For 16 crystals of space group R-3m that contain sulfur, the mean nearest-neighbour distance and band gap were calculated with rVV10, using the unnamed plane-wave code, and are collected in the table below.

\begin{tabular}{lrr}
\hline
crystal & mean nearest-neighbour distance (Å) & band gap (eV) \\
\hline
Sb2Se2S & 2.86 & 0.0 \\
Bi2Sb2S3 & 2.87 & 0.0 \\
Hg2SeS & 2.85 & 0.0 \\
Sb2S3 & 2.76 & 0.3 \\
GeSnSb4S8 & 2.76 & 0.4 \\
Bi2Te2S & 3.07 & 0.1 \\
GaS & 2.37 & 1.0 \\
GeSb2S4 & 2.58 & 0.0 \\
Bi2TeS2 & 2.90 & 0.9 \\
Bi8S9 & 2.86 & 0.0 \\
Sb2As2S3 & 2.71 & 0.0 \\
PbS2 & 2.80 & 0.0 \\
TiS2 & 2.44 & 0.0 \\
InS & 2.57 & 0.3 \\
AlSiS & 2.35 & 1.1 \\
MnS2 & 2.35 & 0.0 \\
\hline
\end{tabular}

Comparing the mean nearest-neighbour distance with the band gap, no clear pattern appears in these data. Although GaS and MnS2 are nearly equal in mean nearest-neighbour distance, 2.37 Å against 2.35 Å, they differ clearly in band gap, 1.0 eV against 0.0 eV.